Ionisation energy, minimum direct gap and surface energy of films that contain oxygen

For 16 films that contain oxygen, the ionisation energy, minimum direct gap and surface energy below were calculated with r2SCAN in the unnamed code.

| crystal | crystal structure | film | ionisation energy (eV) | minimum direct gap (eV) | surface energy (J/m²) |
|---|---|---|---|---|---|
| NaCoO2(11-20) | R-3m | 5.8 Å | 3.6 | 0.632 | 1.993 |
| Li2O(001) | Pnma | 11.7 Å | 4.0 | 3.110 | 0.712 |
| CdSn2O3(100) | C2/m | 9.1 Å | 4.6 | 1.796 | 0.601 |
| ZnCdO2(110) | P4/mmm | 11.5 Å | 4.6 | 1.933 | 0.579 |
| Cu2O(311) | Pn-3m | 6.4 Å | 4.8 | 0.749 | 0.961 |
| InCuO2(11-20) | P3m1 | 3.5 Å | 5.1 | 1.219 | 0.598 |
| Cd2SiO4(010) | Pbam | 14.6 Å | 5.3 | 1.107 | 1.484 |
| LaBiO4(001) | C2/c | 10.3 Å | 5.9 | 1.180 | 1.043 |
| LaTaO4(110) | Cmc2_1 | 7.6 Å | 6.0 | 4.423 | 1.045 |
| ZrO2(100) | P4_2/nmc | 10.9 Å | 6.1 | 4.049 | 1.257 |
| AlGaO3(11-20) | R-3 | 7.4 Å | 7.3 | 3.037 | 1.903 |
| ZrGeO4(010) | Cmmm | 16.9 Å | 7.4 | 1.583 | 1.286 |
| V2Cd2O7(110) | C2/m | 11.1 Å | 7.5 | 3.208 | 0.531 |
| TiO2(110) | C2/m | 7.2 Å | 7.6 | 3.360 | 0.734 |
| HfGeO4(001) | I4_1/a | 8.0 Å | 7.9 | 4.633 | 1.178 |
| ScVO4(001) | I4_1/a | 10.6 Å | 8.1 | 2.788 | 0.700 |

The surface energy ranges from 0.531 J/m² for V2Cd2O7(110) to 1.993 J/m² for NaCoO2(11-20). Across these entries, surface energy and minimum direct gap vary without a clear connection.